Calculated mean nearest-neighbour distance, surface energy, work function and density of states near the Fermi level of films that contain copper

The table below gives the mean nearest-neighbour distance, surface energy, work function and density of states near the Fermi level of 10 films that contain copper. All values were obtained from r2SCAN calculations carried out in the unnamed code.

```
crystal          crystal structure    film  mean nearest-neighbour distance (Å)  surface energy (J/m²)  work function (eV)  DOS within 0.2 eV of the Fermi level (states/eV per atom)
Cu2GeTe3(010)                 Imm2   6.3 Å                               2.5149                  0.345                 4.8                                                       0.30
CuAuSn2(11-20)                P312   3.7 Å                               2.6354                  0.601                 4.5                                                       0.41
MgCu4P2(001)              P4_2/mnm   9.3 Å                               2.3111                  0.984                 4.9                                                       0.16
SrCu2O3(100)                  Pmmn   9.9 Å                               1.9888                  1.038                 4.2                                                       0.52
Al4CuPt(11-20)                R-3m   4.1 Å                               2.4303                  1.466                 4.5                                                       0.54
Al6Cu3Ir(11-20)               P3m1   4.1 Å                               2.4640                  1.470                 4.7                                                       0.46
Al2Cu2Pt(001)                 C2/m   8.9 Å                               2.4631                  1.633                 3.8                                                       0.29
Al2CuIr(110)                  Cmme   4.3 Å                               2.4887                  1.760                 4.8                                                       0.54
Zr2Cu(001)                  I4/mmm  22.1 Å                               2.8369                  2.294                 3.8                                                       1.09
TiCu(101)                   P4/nmm  16.6 Å                               2.5610                  2.399                 4.4                                                       0.71
```

Of the crystals considered, Zr2Cu(001) has the highest density of states near the Fermi level, at 1.09 states/eV per atom, whereas MgCu4P2(001), at 0.16 states/eV per atom, has the lowest. Broadly speaking, the surface energy follows the density of states near the Fermi level: where one is higher, the other is usually higher. This tendency is not without exceptions. SrCu2O3(100) has a higher density of states near the Fermi level than Al2Cu2Pt(001) (0.52 states/eV per atom against 0.29 states/eV per atom), yet its surface energy is lower (1.038 J/m² against 1.633 J/m²).